For 11 crystals that contain nitrogen we have calculated the formation energy and net spin moment per atom with PBEsol, and the runs were done in Quantum ESPRESSO. The results are tabulated below. Unlike the other columns, the mean atomic mass is not a computed quantity but follows from the formula.

```
crystal,formation energy (eV/atom),net moment per atom (μB),mean atomic mass (u)
Hf4CrN5 (I4/m),-1.65,0.194,84
Zr2Ta3CrN6 (P3m1),-1.16,0.204,72
CrMo2N (P6_3/mmc),0.05,0.331,64
Zr2HfVN4 (Pmm2),-1.71,0.132,58
GaFe2N (P2_1),-0.02,0.477,49
Ti4CrAlN2 (P-6m2),-1.07,0.292,37
Ti2NbVCr2N6 (P3m1),-1.22,0.353,36
TiCrN2 (P2/m),-1.27,0.539,32
MgVN2 (P6_3/mmc),-1.11,0.156,26
FeCN2 (Cmcm),0.16,0.000,24
CrH12IN4Cl2 (C2/m),-0.66,0.150,16
```

Net spin moment per atom runs from 0.000 μB for FeCN2 up to 0.539 μB for TiCrN2. Sorting by net spin moment per atom does not bring the mean atomic mass into any recognisable order here. The 3 crystals that contain titanium have a mean net spin moment per atom of 0.395 μB, against 0.205 μB for the others.